**The density, formation energy and volume per atom of crystals that contain indium**

For 13 crystals that contain indium, the density, formation energy and volume per atom were calculated with PET-OMat-S using UPET, and the results are collected in the following table. The mean atomic mass in the table is not a result of the calculations but follows from the formula. Calculations of this kind do not show whether all of these crystals can be made, and some of them exist only on paper.

```
crystal             density (g/cm³)  formation energy (eV/atom)  volume per atom (Å³)  mean atomic mass (u)
ScInBN3 (P-3m1)               4.499                     −0.0974                  13.1                  35.4
LiIn2Ru (Heusler)             8.068                     −0.1325                  17.4                  84.4
In8Sb3As5 (Pmm2)              5.349                     −0.1734                  32.2                 103.7
InAu (rock salt)             10.818                     −0.1896                  23.9                 155.9
Al3In2Sb3As2 (Cm)             4.643                     −0.2076                  29.5                  82.6
In8As3P5 (Pm)                 4.881                     −0.2248                  27.6                  81.1
In6CoCu2Pd3 (P2/m)            8.347                     −0.2451                  19.8                  99.5
InPb4Te5 (I4/mmm)             7.571                     −0.3828                  34.7                 158.2
Al2In2BN5 (R3m)               5.135                     −0.4334                  11.8                  36.4
Nb2InC (P6_3/mmc)             8.054                     −0.4475                  16.1                  78.2
La2In8Rh (P4/mmm)             7.621                     −0.4889                  25.7                 118.1
InAlN2 (C2)                   5.571                     −0.4918                  12.7                  42.5
Al4InP5 (R3m)                 2.864                     −0.5316                  21.9                  37.8
```

In most cases, a crystal with a higher mean atomic mass also has a larger volume per atom. InAu and Al3In2Sb3As2 run against this tendency: the mean atomic mass of InAu is higher (155.9 u against 82.6 u), yet its volume per atom is smaller (23.9 Å³ against 29.5 Å³). In the comparison of In6CoCu2Pd3 with In8As3P5, the tendency is broken once more. Here In6CoCu2Pd3 has the higher mean atomic mass of the two, at 99.5 u against 81.1 u, whereas its volume per atom of 19.8 Å³ is smaller than the 27.6 Å³ of In8As3P5.